Crystals that contain niobium: mean nearest-neighbour distance and formation energy

This table presents the mean nearest-neighbour distance and formation energy of 7 crystals that contain niobium. The values were computed with PBEsol using VASP. The mean atomic mass is obtained from the formula, not from the computational results.

```
crystal     structure  mean atomic mass (u)  mean nearest-neighbour distance (Å)  formation energy (eV/atom)
Nb2Cd3Bi4       P-43m                   151                               2.7837                        0.52
NbW4MoC6        P-6m2                    83                               2.1870                       -0.23
Zr2Hf2NbN5         Cm                    70                               2.2178                       -1.84
NbPb2AsO6        Pmm2                    68                               1.9969                       -1.71
NbVSi2           Pmmm                    50                               2.5395                       -0.36
KNaNb2O6       P4/mmm                    34                               2.1451                       -2.61
NbSi4C5         I-4m2                    27                               1.9147                       -0.03
```

The extremes of the mean nearest-neighbour distance in this set are Nb2Cd3Bi4, at 2.7837 Å, and NbSi4C5, at 1.9147 Å, the former being the largest and the latter the smallest. A higher mean atomic mass is usually accompanied by a larger mean nearest-neighbour distance in this table. Not every pair follows the trend. NbW4MoC6, whose mean atomic mass is higher than that of NbVSi2 (83 u versus 50 u), has a mean nearest-neighbour distance of 2.1870 Å, which is smaller than the 2.5395 Å found for NbVSi2.